Each row of the table is one of 10 crystals that contain titanium. The columns give the bulk modulus, minimum optical phonon frequency and maximum zone-centre phonon frequency without LO shift. All entries were obtained with PBE in the unnamed plane-wave code.

| crystal | structure | bulk modulus (GPa) | min. optical phonon at Γ (cm⁻¹) | max. phonon at Γ, no LO shift (cm⁻¹) |
|---|---|---|---|---|
| TiNb3N4 | Imm2 | 296.2 | 198 | 612.5 |
| Ti2TaNbRu4 | Pmmm | 228.2 | 105 | 287.3 |
| TiCo2Hg | Heusler | 171.1 | 183 | 219.5 |
| Lu4Ti3O12 | R-3 | 161.1 | 45 | 741.4 |
| Sr2ZrTiO6 | Amm2 | 122.8 | 67 | 738.3 |
| TiAl | P4/mmm | 113.6 | 262 | 296.9 |
| Ca2TiSnO6 | Pmm2 | 93.4 | 60 | 751.2 |
| TiZnCS | R3m | 62.3 | 98 | 800.6 |
| TiZnO3 | Pna2_1 | 60.1 | 61 | 749.9 |
| TiZnTeC | R3m | 45.4 | 69 | 755.0 |

Sorted by bulk modulus, the table starts with TiZnTeC at 45.4 GPa. It ends with TiNb3N4 at 296.2 GPa. In most pairs of crystals, the one with the higher bulk modulus has the lower maximum zone-centre phonon frequency without LO shift. Compare TiNb3N4 with TiCo2Hg. TiNb3N4 has the higher bulk modulus of the two, 296.2 GPa against 171.1 GPa. Its maximum zone-centre phonon frequency without LO shift is still higher, 612.5 cm⁻¹ against 219.5 cm⁻¹. This pair is an exception. Split the table into the 3 crystals that contain zinc and the others. The mean bulk modulus is 55.9 GPa in the first group. It is 169.5 GPa in the second.